## Minimum direct gap, effective electron mass and effective hole mass of crystals that contain selenium

For 8 crystals that contain selenium, we collect here the minimum direct gap, effective electron mass and effective hole mass as obtained from PBEsol calculations carried out in CP2K. The structures used here had previously been relaxed with PBE+D3(BJ).

```
crystal           minimum direct gap (eV)  electron mass (mₑ)  hole mass (mₑ)
Hf5Se2S8 (P-3m1)                     1.33                0.50           0.305
WSeS (P-3m1)                         1.75                0.49           0.721
MoTeSe (R3m)                         1.31                0.48           0.963
Y4TeSeO4 (C2/m)                      1.52                2.49           0.404
WSeS (R3m)                           1.80                0.47           0.683
Sn5Se2S8 (P-3m1)                     1.12                0.34           0.430
HfSnSe2S2 (P3m1)                     1.30                0.46           0.364
WMoSe2S2 (P-6m2)                     0.67                0.59           0.716
```

At one end of the range stands WSeS (R3m), with a minimum direct gap of 1.80 eV, and at the other WMoSe2S2, with 0.67 eV. Knowing the effective electron mass of a crystal in this set says little about its minimum direct gap.